Listed here are 6 crystals that contain molybdenum together with their maximum atomic spin moments. The calculations used PBE as implemented in CP2K. Before these calculations, all structures had been relaxed with LDA. The column of mean atomic mass is taken from the formulas alone. Calculations of this kind do not show whether all of these crystals can be made, and some exist only on paper.

\begin{tabular}{lrrr}
\hline
crystal & structure & mean atomic mass (u) & max. spin moment of an atom (μB) \\
\hline
Mn2MoSnO7 & Cm & 40 & 4.58 \\
CsKMoF6 & F-43m & 42 & 1.92 \\
MnMoO4 & P2/c & 36 & 2.73 \\
MnMoN2 & P6\_3/mmc & 45 & 2.28 \\
MoSnO4 & Cmmm & 46 & 1.99 \\
Ta2NbMoO8 & Cmm2 & 57 & 0.00 \\
\hline
\end{tabular}

Of all entries, Mn2MoSnO7 has the largest maximum atomic spin moment (4.58 μB) and Ta2NbMoO8 the smallest (0.00 μB). As a rule, the entries with a larger maximum atomic spin moment are those with a lower mean atomic mass. Mn2MoSnO7 and MnMoO4 go against this: Mn2MoSnO7 has the larger maximum atomic spin moment of the two (4.58 μB against 2.73 μB), yet its mean atomic mass is higher, 40 u against 36 u. A mean maximum atomic spin moment of 3.20 μB holds for the 3 crystals that contain manganese, against 1.30 μB for the rest.